This table collects 7 crystals of space group C2/m that contain chlorine. Their Poisson's ratio, maximum zone-centre phonon frequency without LO shift and formation energy were calculated with MACE at the MACE-MPA-0+D3(BJ) level.

```
crystal     Poisson's ratio  max. phonon at Γ, no LO shift (cm⁻¹)  formation energy (eV/atom)
Mg2ZnCl6             0.2598                                309.49                       −1.82
MgZnCl4              0.2719                                307.39                       −1.69
GaAgCl4              0.3083                                288.37                       −1.02
MgCdCl4              0.2594                                286.10                       −1.69
ZnCdCl4              0.3097                                244.45                       −1.28
ZnCd3Cl8             0.2941                                241.46                       −1.28
Bi4AsTe4Cl           0.3202                                145.44                       −0.28
```

The highest formation energy in this set belongs to Bi4AsTe4Cl (−0.28 eV/atom). The lowest belongs to Mg2ZnCl6 (−1.82 eV/atom). Crystals with a higher Poisson's ratio tend to have a higher formation energy as well, though not in every case. The trend does not hold for Mg2ZnCl6 and MgCdCl4. Mg2ZnCl6 has a higher Poisson's ratio than MgCdCl4 (0.2598 and 0.2594). Its formation energy of −1.82 eV/atom is still lower than the −1.69 eV/atom of MgCdCl4. The mean formation energy is −1.73 eV/atom for the 3 crystals that contain magnesium and −0.97 eV/atom for all the others.